We calculated the band gaps of 9 crystals that contain cadmium with PBEsol in Quantum ESPRESSO 7.5, and the results are listed below. The mean atomic mass is included for reference and follows from the formula alone.

| crystal | band gap (eV) | mean atomic mass (u) |
|---|---|---|
| Zn2Cd5S7 (R3m) | 1.069 | 66 |
| Ba2CdHgTe4 (Pmn2_1) | 0.878 | 137 |
| Zn3Cd3SnSe7 (R3m) | 0.523 | 86 |
| ZnCd4Se2S3 (R3m) | 0.491 | 77 |
| Mg5Cd2Se7 (Immm) | 0.341 | 64 |
| Cd3SeS2 (P2/m) | 0.000 | 80 |
| BaCd2S3 (Cmmm) | 0.000 | 76 |
| HgCdSe2 (P4/mmm) | 0.000 | 118 |
| CdSnPbTe3 (Cm) | 0.000 | 137 |

If we split the table, the 3 crystals that contain zinc come to a mean band gap of 0.694 eV, against 0.203 eV for all others. Knowing the band gap of a crystal here tells you little about its mean atomic mass.